For 6 crystals of space group R3c that contain sulfur, the elastic constant C13, elastic constant C12 and volume per atom were calculated with PET-MAD-S 1.6 using UPET 0.3.1, and the results are given in the table.

| crystal | C13 (GPa) | C12 (GPa) | volume per atom (Å³) |
|---|---|---|---|
| AlInS3 | 49.9 | 70 | 19.52 |
| LiVS3 | 24.0 | 26 | 17.72 |
| GaInS3 | 39.9 | 80 | 20.17 |
| Na3AsS3 | 15.0 | 23 | 22.05 |
| LiSbS3 | 36.7 | 28 | 20.13 |
| Cu3AsS3 | 33.5 | 36 | 18.00 |

The elastic constant C12 is highest for GaInS3 (80 GPa) and lowest for Na3AsS3 (23 GPa). Crystals with a higher elastic constant C12 tend to have a higher elastic constant C13 as well. The tendency does not hold for GaInS3 and AlInS3. With an elastic constant C12 of 80 GPa, GaInS3 exceeds AlInS3 (70 GPa), but its elastic constant C13, 39.9 GPa, is lower than that of AlInS3, 49.9 GPa.